## Point defects in crystals that contain zirconium and their calculated change in volume per atom and substitution energy

We used UPET with PET-OMAD-S to calculate the change in volume per atom and substitution energy of 11 point defects in crystals that contain zirconium, and the table summarizes what came out.

```
crystal	crystal structure	defect	change in volume (%)	substitution energy (eV)
ZrCu4Ag	F-43m	W-doped, cell of 24 atoms	-1.836	3.2
ZrTiSi4	F222	Ta-doped, cell of 36 atoms	-1.154	0.0
ZrTa4C5	R-3m	Mo-doped, cell of 40 atoms	-1.000	2.5
ZrHfN2	P4/mmm	Mo-doped, cell of 32 atoms	-0.718	3.4
ZrTa5C6	P-3m1	N-doped, cell of 48 atoms	-0.119	-1.1
ZrBeB	P-6m2	Sc-doped, cell of 24 atoms	-0.030	0.9
ZrTiSi2	Pmn2_1	Ge-doped, cell of 32 atoms	0.395	0.3
ZrAl3	I4/mmm	Cd-doped, cell of 36 atoms	0.760	0.8
ZrHfAl4C5	R3m	Cl-doped, cell of 33 atoms	3.014	-0.8
ZrHfCN	P3m1	Se-doped, cell of 36 atoms	3.581	3.3
ZrTi2C3	P-3m1	P-doped, cell of 24 atoms	3.633	0.3
```

Across this set, knowing the substitution energy of a crystal says little about its change in volume per atom. The 5 crystals that contain carbon have a mean change in volume per atom of 1.822 %, compared with -0.430 % for the others. All defects are taken as neutral, with energies referred to atoms exchanged with the pure elements.